Computed mean nearest-neighbour distance and maximum zone-centre phonon frequency without LO shift, crystals of three elements

For 6 crystals of three elements, mean nearest-neighbour distance and maximum zone-centre phonon frequency without LO shift were calculated with PBE, using the unnamed code. The results are collected below.

```
crystal,structure,mean nearest-neighbour distance (Å),"max. phonon at Γ, no LO shift (cm⁻¹)"
PbC3O8,Cmmm,1.5696,1262.45
IrMoO5,Amm2,1.8943,871.03
Al2Ga3P5,R3m,2.3830,453.21
GeSnPb14,P-42m,2.9644,153.46
K3IBr2,P-3m1,3.4069,135.55
CoIrSi2,P2_1,2.3734,402.63
```

Maximum zone-centre phonon frequency without LO shift and mean nearest-neighbour distance mostly change in opposite directions, with higher maximum zone-centre phonon frequencies without LO shift going along with smaller mean nearest-neighbour distances. Compare Al2Ga3P5 and CoIrSi2. With 453.21 cm⁻¹, the maximum zone-centre phonon frequency without LO shift of Al2Ga3P5 is higher than the 402.63 cm⁻¹ of CoIrSi2, yet its mean nearest-neighbour distance, 2.3830 Å, is larger than 2.3734 Å.